### Computed density and volume per atom across crystals of space group Amm2 that contain tellurium

The table lists the density and volume per atom of 6 crystals of space group Amm2 that contain tellurium, calculated with PET-MAD-S 1.6 in UPET. Unlike the other columns, the mean atomic mass comes from the formula alone.

\begin{tabular}{lrrr}
\hline
crystal & density (g/cm³) & mean atomic mass (u) & volume per atom (Å³) \\
\hline
MgCd3Te4 & 5.204 & 109 & 34.781 \\
Mg2Cd2Te3Se & 4.680 & 92 & 32.608 \\
Zn3HgTe4 & 6.239 & 113 & 30.180 \\
Ga4Tl4TeSe6S & 6.653 & 108 & 26.986 \\
GaCuTeS & 5.297 & 73 & 22.957 \\
ScZr5VTe2 & 6.868 & 90 & 21.686 \\
\hline
\end{tabular}

On the whole, the volume per atom falls as the density rises. Compare MgCd3Te4 with Mg2Cd2Te3Se: the density is 5.204 g/cm³ against 4.680 g/cm³, so higher for MgCd3Te4, while the volume per atom of MgCd3Te4 is larger, 34.781 Å³ against 32.608 Å³.

The heavier atoms of MgCd3Te4 (109 u on average, against 92 u for Mg2Cd2Te3Se) account fully for its higher density, even though its volume per atom is larger. Density is simply mean atomic mass over volume per atom. The density of ScZr5VTe2 is the highest in the table, at 6.868 g/cm³, and that of Mg2Cd2Te3Se the lowest, at 4.680 g/cm³.

Calculations of this kind do not show whether all of these crystals can be made, and some exist only on paper.